On the band gap and maximum zone-centre phonon frequency without LO shift of crystals that contain calcium

For 15 crystals that contain calcium, band gap and maximum zone-centre phonon frequency without LO shift were calculated with LDA in the unnamed plane-wave code and are tabulated below.

| crystal | structure | band gap (eV) | max. phonon at Γ, no LO shift (cm⁻¹) |
|---|---|---|---|
| Ca2AgAu | Heusler | 0.00 | 213.12 |
| CaGe | Cmcm | 0.00 | 229.90 |
| CaF2 | fluorite | 7.38 | 339.04 |
| CaCoNiSi2 | I-4m2 | 0.00 | 387.76 |
| CaZn3O4 | C2/m | 1.71 | 540.28 |
| Ca2HfSnO6 | C2/m | 4.14 | 788.01 |
| CaSn2PbO6 | P4/mmm | 1.89 | 809.79 |
| Ca2TaBiO6 | I4/m | 2.34 | 823.02 |
| CaHf2PbO6 | P4/mmm | 3.03 | 833.47 |
| SrCaTiSnO6 | Pmm2 | 3.19 | 834.64 |
| SrCaHf2O6 | I-42m | 4.13 | 844.21 |
| BaCaHf2O6 | I4mm | 3.64 | 853.12 |
| SrCaTi4Pb2O12 | I4/mmm | 1.92 | 854.04 |
| Ca2TiRuO6 | P4/mmm | 0.00 | 856.59 |
| CaHfNi2C2 | P-4m2 | 0.00 | 926.33 |

Across these crystals, the band gap says little about the maximum zone-centre phonon frequency without LO shift.

Measured band gaps are usually larger than those from LDA.